**Degree of spin polarisation near the Fermi level, maximum atomic spin moment and volume per atom of crystals that contain platinum**

Listed below are 10 crystals that contain platinum together with their degree of spin polarisation near the Fermi level, maximum atomic spin moment and volume per atom, each obtained from a PBE calculation in the unnamed plane-wave code. Calculations of this kind do not show whether all of these crystals can be made, and some exist only on paper.

```
crystal                degree of spin polarisation (%)  max. spin moment of an atom (μB)  volume per atom (Å³)
DyPtBi (half-Heusler)                               92                             4.743                  26.0
MnPt (CsCl type)                                    38                             3.913                  15.2
CrCd2FePt2 (R3m)                                    11                             3.416                  20.0
Mn5Pt2Re (P4/mmm)                                    6                             3.095                  13.1
FePt2 (I4/mmm)                                      31                             3.043                  14.6
Fe2Ni5Pt (Pmmm)                                     56                             2.985                  11.8
ScTaFe3Pt3 (P-4m2)                                  85                             2.270                  14.7
Co2Pt3Rh (P4/mmm)                                   17                             1.977                  14.0
CoCuAuPt (Pmm2)                                     70                             1.972                  14.3
Co3NiPtSi5 (P4mm)                                   46                             0.629                  11.7
```

At 26.0 Å³, the volume per atom of DyPtBi exceeds that of every other entry, and at 11.7 Å³, the volume per atom of Co3NiPtSi5 is below all the rest. Taken as a whole, the table suggests that a larger volume per atom usually accompanies a larger maximum atomic spin moment. Mn5Pt2Re and ScTaFe3Pt3 illustrate an exception: the maximum atomic spin moment of Mn5Pt2Re (3.095 μB) is larger than that of ScTaFe3Pt3 (2.270 μB), but the volume per atom of Mn5Pt2Re (13.1 Å³) is smaller than that of ScTaFe3Pt3 (14.7 Å³).